Below are 12 crystals of two elements. Their quasiparticle mass enhancement, maximum instantaneous d-shell moment, maximum lasting d-shell moment and Sommerfeld coefficient come from calculations with PBEsol+DMFT, run in w2dynamics. The crystal structures were relaxed beforehand with r2SCAN, a different method from the one used for these values. The DMFT results are for the paramagnetic state at 600 K.

```
crystal     structure  mass enhancement  max. instantaneous moment of a d shell (μB)  max. lasting moment of a d shell (μB)  Sommerfeld coefficient γ (mJ/(K²·mol of atoms))
Nb4Al3         P6/mmm               1.1                                         1.75                                   0.18                                            2.580
Ta6Nb            C2/m               1.0                                         1.73                                   0.12                                            3.258
MoGe2          P6_222               1.1                                         1.73                                   0.08                                            0.327
NbPt2          I4/mmm               1.1                                         1.68                                   0.11                                            1.278
Ti2Ni          I4/mcm               1.2                                         1.68                                   0.25                                            3.773
VN            WC type               1.2                                         1.67                                   0.04                                            0.257
TiTa           P4/nmm               1.2                                         1.66                                   0.31                                            5.187
Nb4O5        P4_2/nmc               1.1                                         1.58                                   0.09                                            0.527
TiSe2          rutile               1.1                                         1.50                                   0.04                                            0.187
Ni3C             R-3c               1.3                                         1.05                                   0.06                                            2.030
Ni2B           I4/mcm               1.4                                         1.04                                   0.07                                            1.841
Ni2Si    antifluorite               1.2                                         0.98                                   0.07                                            2.248
```

On the whole, a larger maximum lasting d-shell moment goes with a larger Sommerfeld coefficient in this table. A few crystals may not follow this. The tendency does not hold everywhere. Take MoGe2 and Ni3C. The maximum lasting d-shell moment of MoGe2 is 0.08 μB and that of Ni3C is 0.06 μB, so MoGe2 has the larger maximum lasting d-shell moment. Even so, the Sommerfeld coefficient of MoGe2 is smaller than that of Ni3C, 0.327 mJ/(K²·mol of atoms) compared with 2.030 mJ/(K²·mol of atoms).

Of all the crystals here, TiTa has the largest Sommerfeld coefficient, with 5.187 mJ/(K²·mol of atoms). The smallest Sommerfeld coefficient is found for TiSe2, with 0.187 mJ/(K²·mol of atoms). For the Sommerfeld coefficient, a mean of 3.049 mJ/(K²·mol of atoms) holds for the 3 crystals that contain titanium, and a mean of 1.594 mJ/(K²·mol of atoms) for the others.